# Table of formation energy, mean nearest-neighbour distance and density: crystals of space group F-43m

Below are 9 crystals of space group F-43m. Their formation energy, mean nearest-neighbour distance and density come from LDA calculations run in GPAW 26.7.0.

| crystal | formation energy (eV/atom) | mean nearest-neighbour distance (Å) | density (g/cm³) |
|---|---|---|---|
| HfInFeCo | -0.30 | 2.63 | 12.082 |
| NbAlCuPt | -0.43 | 2.66 | 10.875 |
| BaSrTaAlO6 | -3.43 | 2.10 | 7.405 |
| Li2InPd | -0.53 | 2.70 | 6.459 |
| Li2GaPd | -0.57 | 2.58 | 6.000 |
| Co4NiPdS8 | -0.69 | 2.18 | 5.526 |
| BaZnFeH6 | -0.21 | 1.78 | 5.000 |
| Ga2AsP | -0.34 | 2.38 | 4.813 |
| Li2AlPd | -0.55 | 2.59 | 4.585 |

The formation energy is highest for BaZnFeH6 (-0.21 eV/atom) and lowest for BaSrTaAlO6 (-3.43 eV/atom). Sorted by mean nearest-neighbour distance, the crystals show no clear pattern in their formation energies.

Taking only the 3 crystals that contain aluminium, the mean formation energy comes to -1.47 eV/atom, against -0.44 eV/atom for the remaining ones. Replacing one element by the next heavier one of its group changes the formation energy in both directions: Li2AlPd -0.55 eV/atom, Li2GaPd -0.57 eV/atom, Li2InPd -0.53 eV/atom.

Not all of these crystals are necessarily possible to make. The calculations do not settle that, and some exist only on paper.